We compute the maximum atomic spin moment and maximum gap near the Fermi level of 16 point defects in crystals that contain oxygen with PBEsol0, using VASP, and collect the results in the table. The crystal structures stem from an earlier PBEsol relaxation.

```
crystal	crystal structure	defect	max. spin moment of an atom (μB)	max. gap near the Fermi level (eV)
HfO2	P2_1/c	25% Cu	0.37	3.91
ZrHfO4	Pc	Cu-doped, cell of 24 atoms	0.44	3.77
MgO	rock salt	P-doped, cell of 32 atoms	0.33	3.97
Zr3HfO8	I-42m	Nb-doped, cell of 24 atoms	0.84	3.30
Mg7ZnO8	P2/m	14.3% Li	0.21	4.98
ZrGeO4	I4_1/a	Ga-doped, cell of 24 atoms	0.12	5.32
MgZn2O3	P3m1	Ni-doped, cell of 36 atoms	1.74	1.85
HfTi3O8	P2/m	12.5% Cl	0.50	2.49
TiO2	P2_1/c	Ti vacancy, cell of 23 atoms	0.80	1.56
CdO	wurtzite	Cd vacancy, −1% biaxial strain in the (0001) plane, cell of 35 atoms	0.39	1.42
TiSi2O6	C2	Nb-doped, cell of 36 atoms	0.73	4.43
CaMgO2	R-3m	Mg vacancy, cell of 27 atoms	0.26	5.46
Na3ClO	Pm-3m	25% P	0.39	1.67
Mg3ZnO4	R-3m	Zn vacancy, cell of 31 atoms	0.25	4.75
ScInO3	P6_3/mmc	Cd-doped, cell of 30 atoms	0.13	3.33
Si2GeO6	C2	In-doped, cell of 36 atoms	0.17	5.56
```

The maximum gap near the Fermi level reaches its maximum for In-doped Si2GeO6 (5.56 eV) and its minimum for the Cd vacancy in CdO (1.42 eV). Crystals with a larger maximum gap near the Fermi level mostly have a smaller maximum atomic spin moment.

An exception is Nb-doped Zr3HfO8, whose maximum gap near the Fermi level of 3.30 eV is larger than that of the Cd vacancy in CdO (1.42 eV), while its maximum atomic spin moment, 0.84 μB, is larger than that of the Cd vacancy in CdO, 0.39 μB. Despite a similar maximum gap near the Fermi level, 3.30 eV for Nb-doped Zr3HfO8 and 3.33 eV for Cd-doped ScInO3, the two differ clearly in the maximum atomic spin moment: 0.84 μB against 0.13 μB.